Density and lattice parameter a across crystals with the wurtzite structure

Calculations with PBEsol in GPAW 26.7.0 supplied the density and lattice parameter a for the 6 crystals with the wurtzite structure listed here.

| crystal | density (g/cm³) | a (Å) |
|---|---|---|
| TaAs | 11.76 | 2.9948 |
| TaN | 12.64 | 3.1238 |
| TaP | 9.43 | 3.3250 |
| SnS | 4.26 | 4.8345 |
| AuCl | 8.84 | 3.5039 |
| PtSi | 9.77 | 3.5511 |

Broadly speaking, density and lattice parameter a move in opposite directions in this table. The tendency does not hold everywhere. For TaN, the density is 12.64 g/cm³, above the 11.76 g/cm³ of TaAs, but the lattice parameter a of TaN, 3.1238 Å, is larger than that of TaAs, 2.9948 Å. The lattice parameter a shows no uniform trend in the series TaN 3.1238 Å, TaP 3.3250 Å, TaAs 2.9948 Å, even though only one element descends through its group. Averaged over the 3 crystals that contain tantalum, the lattice parameter a is 3.1479 Å. For the remainder, the average is 3.9632 Å.